Below are band gaps for 8 crystals of space group I4/mcm that contain oxygen. The values were computed with MS2, using VASP. The crystal structures were relaxed beforehand with PBE. Mean atomic mass: from the formula, not from the calculations.

```
crystal	band gap (eV)	mean atomic mass (u)
LuAlO3	4.254	49.99
YAlO3	3.985	32.78
SrZrO3	3.922	45.37
LaAlO3	3.730	42.78
ScAlO3	3.147	23.99
MgGeO3	2.462	28.99
SrSnO3	1.879	50.87
AlInO3	0.848	37.96
```

The largest band gap belongs to LuAlO3, at 4.254 eV. The smallest belongs to AlInO3, at 0.848 eV. For these crystals, band gap and mean atomic mass are not related in any evident way. The series ScAlO3 3.147 eV, YAlO3 3.985 eV, LaAlO3 3.730 eV replaces one element by the next below it in its group. The band gap rises at some steps and falls at others.